Crystals that contain tungsten: calculated density, minimum optical phonon frequency and longitudinal speed of sound

The table gives the density, minimum optical phonon frequency and longitudinal speed of sound calculated for 11 crystals that contain tungsten. The calculations were performed with MACE at the MACE-MPA-0 level.

```
crystal     structure  density (g/cm³)  min. optical phonon at Γ (cm⁻¹)  longitudinal speed of sound (km/s)
TiCr2WC2         P4mm              9.2                              122                               7.175
TaCo8NiW2        Pmm2             12.6                               94                               5.874
Ta2VWC2          P3m1             13.3                               62                               5.821
AlAgPt2W12       P2/m             18.1                               23                               4.838
TiNbWC3          P3m1              9.4                               65                               7.644
Zr3W3C5            Cm             10.7                              108                               6.354
NbCr2WN2       P4/nmm             10.3                               41                               6.278
Ta2WMoN4         Pmm2             14.0                               85                               6.797
TiAl6W           C2/m              5.5                              145                               7.074
TaAlWC            R3m             11.8                              105                               4.631
ReW2O9          P-3m1              6.8                               74                               7.178
```

A tendency for the longitudinal speed of sound to be lower in crystals whose density is higher can be seen in the table. Contrary to this tendency, TiNbWC3 has a higher density than TiAl6W (9.4 g/cm³ against 5.5 g/cm³), while its longitudinal speed of sound is higher (7.644 km/s against 7.074 km/s). The 3 crystals that contain titanium have a mean longitudinal speed of sound of 7.298 km/s, compared with 5.971 km/s for the others. The longitudinal speed of sound ranges from 4.631 km/s for TaAlWC to 7.644 km/s for TiNbWC3.